Calculated maximum atomic spin moments for crystals that contain gadolinium

7 crystals that contain gadolinium with their maximum atomic spin moments, calculated with r2SCAN in VASP. The structures used had been relaxed with PBE. The mean atomic mass is not a calculated result. It follows from the formula.

| crystal | mean atomic mass (u) | max. spin moment of an atom (μB) |
|---|---|---|
| GdCuPb (P6_3/mmc) | 143 | 6.863 |
| GdCu (CsCl type) | 110 | 6.855 |
| SrGdCu10 (P6/mmm) | 73 | 6.848 |
| Gd3AlC (Pm-3m) | 102 | 6.828 |
| GdB2C2 (P4/mbm) | 41 | 6.779 |
| GdInN2 (R-3m) | 75 | 6.753 |
| KGdMo2O6 (P4/mmm) | 48 | 6.666 |

Maximum atomic spin moment and mean atomic mass tend to rise together in this table. Against the trend, SrGdCu10 has a larger maximum atomic spin moment than Gd3AlC, 6.848 μB against 6.828 μB, while its mean atomic mass of 73 u is lower than the 102 u of Gd3AlC. Mean maximum atomic spin moment: 6.855 μB for the 3 crystals that contain copper, 6.756 μB for the rest. Maximum atomic spin moment is largest for GdCuPb (6.863 μB) and smallest for KGdMo2O6 (6.666 μB).